### Electron affinity, band gap and ionisation energy of films with (100) faces

For 6 films with (100) faces, the electron affinity, band gap and ionisation energy were calculated with BLYP. The calculations were done in SIESTA. The table shows the results. The atomic positions and cells were relaxed with PBEsol beforehand.

```
crystal         crystal structure    film  electron affinity (eV)  band gap (eV)  ionisation energy (eV)
Al3As2P(100)                I-4m2   4.0 Å                     3.1            2.1                     5.3
NbGaO4(100)                 I-4m2   7.6 Å                     4.0            2.9                     7.0
TiO2(100)                    C2/m  11.7 Å                     4.3            2.8                     7.1
BaCdPF(100)                P4/nmm   4.3 Å                     2.0            1.2                     3.2
KCu3S2(100)                  C2/m  19.8 Å                     2.5            0.6                     3.0
Na5Br2Cl3(100)               C2/m   4.5 Å                     1.0            5.0                     6.0
```

- The ionisation energy ranges from 3.0 eV for KCu3S2(100) to 7.1 eV for TiO2(100).
- Crystals with a higher ionisation energy tend to have a larger band gap as well. This is a general trend and not a strict rule.
- The trend does not hold for TiO2(100) and Na5Br2Cl3(100). TiO2(100) has an ionisation energy of 7.1 eV, while Na5Br2Cl3(100) has 6.0 eV. However, TiO2(100) has a band gap of 2.8 eV, which is smaller than the 5.0 eV of Na5Br2Cl3(100).